I used the unnamed code with r2SCAN to calculate the lattice parameter a and density of the 6 crystals of space group P-31m in this table. Mean atomic mass is taken from the formula and is not an output of the runs.

| crystal | mean atomic mass (u) | a (Å) | density (g/cm³) |
|---|---|---|---|
| Pd2Pt7 | 175.4 | 4.81 | 19.2 |
| Nb5MoN6 | 53.7 | 5.04 | 8.4 |
| Li2HfF6 | 34.0 | 4.94 | 5.2 |
| Li2NbF6 | 24.5 | 4.91 | 3.8 |
| Li2ZrF6 | 24.3 | 4.95 | 3.7 |
| NbMoN2 | 54.2 | 5.01 | 8.7 |

I get the largest lattice parameter a for Nb5MoN6, at 5.04 Å, and the smallest lattice parameter a for Pd2Pt7, at 4.81 Å. In this set, knowing the density of a crystal tells me little about its lattice parameter a.